The table below lists the band gaps of 18 crystals that contain indium, as calculated with PBE in SIESTA 5.4.2. The calculations use structures that had previously been relaxed with PBEsol. The mean atomic mass needs no calculation of this kind, since it follows from the formula alone.

```json
[
  {"crystal": "Na2Li4InSb (R-3m)", "mean atomic mass (u)": 38.79, "band gap (eV)": 0.000},
  {"crystal": "Li4InAgGe2 (R-3m)", "mean atomic mass (u)": 49.46, "band gap (eV)": 0.000},
  {"crystal": "Ga2In2Te3Se (Fmm2)", "mean atomic mass (u)": 103.86, "band gap (eV)": 0.000},
  {"crystal": "In4Te (P-42_1c)", "mean atomic mass (u)": 117.38, "band gap (eV)": 0.000},
  {"crystal": "GaInTeSe (Cm)", "mean atomic mass (u)": 97.78, "band gap (eV)": 0.000},
  {"crystal": "GaIn4Sb2P3 (R3m)", "mean atomic mass (u)": 86.54, "band gap (eV)": 0.000},
  {"crystal": "AlIn5Pd3 (P3m1)", "mean atomic mass (u)": 102.26, "band gap (eV)": 0.000},
  {"crystal": "AlIn4As3P2 (C2)", "mean atomic mass (u)": 77.30, "band gap (eV)": 0.642},
  {"crystal": "In7AsP6 (Cm)", "mean atomic mass (u)": 76.04, "band gap (eV)": 0.645},
  {"crystal": "CsKInAgCl6 (P4/nmm)", "mean atomic mass (u)": 60.74, "band gap (eV)": 0.963},
  {"crystal": "Sc3InN4 (C2/c)", "mean atomic mass (u)": 38.21, "band gap (eV)": 1.084},
  {"crystal": "AlIn3O6 (Cm)", "mean atomic mass (u)": 46.74, "band gap (eV)": 1.186},
  {"crystal": "ZnIn2O4 (spinel)", "mean atomic mass (u)": 51.29, "band gap (eV)": 1.386},
  {"crystal": "Ga3InO6 (R-3)", "mean atomic mass (u)": 42.00, "band gap (eV)": 2.035},
  {"crystal": "Ga3In3WO12 (R3)", "mean atomic mass (u)": 48.92, "band gap (eV)": 2.152},
  {"crystal": "Al2GaInO6 (Cm)", "mean atomic mass (u)": 33.45, "band gap (eV)": 2.779},
  {"crystal": "In2Si2O7 (C2/m)", "mean atomic mass (u)": 36.16, "band gap (eV)": 2.887},
  {"crystal": "InF3 (R-3c)", "mean atomic mass (u)": 42.95, "band gap (eV)": 4.194}
]
```

As a rule, though not always, the crystals whose band gap is larger are those whose mean atomic mass is lower. Compare CsKInAgCl6 with Na2Li4InSb. The band gap of CsKInAgCl6 is 0.963 eV, that of Na2Li4InSb 0.000 eV, and yet the mean atomic mass of CsKInAgCl6 (60.74 u) is higher than that of Na2Li4InSb (38.79 u). The 6 crystals that contain oxygen have a mean band gap of 2.071 eV, the others one of 0.627 eV.